# Calculated densities of states near the Fermi level for crystals of space group P4/mmm

The following table gives the densities of states near the Fermi level of 11 crystals of space group P4/mmm. The values are results of LDA calculations carried out in Elk. Before these calculations, all structures were relaxed with r2SCAN. Mean atomic masses were obtained from the formulae rather than computed.

| crystal | DOS within 0.2 eV of the Fermi level (states/eV per atom) | mean atomic mass (u) |
|---|---|---|
| Li5HfAs2N | 0.10 | 41.9 |
| ZnCdO2 | 0.12 | 52.4 |
| Li5TiAs2N | 0.16 | 27.4 |
| Cu2ClF | 0.19 | 45.4 |
| Zn2CdCu | 0.22 | 76.7 |
| CrReO6 | 0.29 | 41.8 |
| KWN2F | 0.31 | 54.0 |
| NiRuSi4 | 0.35 | 45.4 |
| CsWN2F | 0.39 | 72.8 |
| NbWMo2 | 0.49 | 117.2 |
| NbVMo2 | 0.68 | 83.9 |

Sorting the table by density of states near the Fermi level shows the mean atomic mass increasing for the most part. The tendency fails for CrReO6 relative to ZnCdO2: the density of states near the Fermi level is higher for CrReO6 (0.29 states/eV per atom, as against 0.12 states/eV per atom), whereas the mean atomic mass is lower (41.8 u, as against 52.4 u). The density of states near the Fermi level ranges from 0.10 states/eV per atom for Li5HfAs2N to 0.68 states/eV per atom for NbVMo2.